Birefringence, refractive index, maximum zone-centre phonon frequency without LO shift and formation energy across crystals of space group I-4m2

Below you'll find 8 crystals of space group I-4m2 with their birefringence, refractive index, maximum zone-centre phonon frequency without LO shift and formation energy. These are calculated values. The method was PBEsol, run in the unnamed plane-wave code.

| crystal | birefringence, extraordinary less ordinary index | long-wavelength refractive index | max. phonon at Γ, no LO shift (cm⁻¹) | formation energy (eV/atom) |
|---|---|---|---|---|
| LuScV2O8 | 0.2098 | 2.19 | 924 | -2.9902 |
| Hf2SiSnO8 | 0.1283 | 2.09 | 934 | -2.7844 |
| Zr2SiGeO8 | 0.0802 | 2.09 | 957 | -2.9148 |
| Hf2SiGeO8 | 0.0874 | 2.04 | 968 | -2.9356 |
| Mg2Zn3SeS4 | -0.0356 | 2.32 | 395 | -1.0059 |
| TiSiO4 | 0.0658 | 2.24 | 793 | -2.8897 |
| Li2MgZrO4 | 0.0290 | 2.01 | 539 | -2.7741 |
| HfTiO4 | -0.1430 | 2.33 | 675 | -3.3024 |

Hf2SiGeO8 has the highest maximum zone-centre phonon frequency without LO shift in the table, at 968 cm⁻¹. Mg2Zn3SeS4 has the lowest, at 395 cm⁻¹. Crystals with a higher birefringence mostly have a higher maximum zone-centre phonon frequency without LO shift as well. It is a tendency, not a strict rule. LuScV2O8 and Zr2SiGeO8 go against this. LuScV2O8 has the higher birefringence, 0.2098 against 0.0802. Yet its maximum zone-centre phonon frequency without LO shift is lower, 924 cm⁻¹ against 957 cm⁻¹. 4 crystals in the table contain silicon. Their mean maximum zone-centre phonon frequency without LO shift is 913 cm⁻¹, against 633 cm⁻¹ for the others.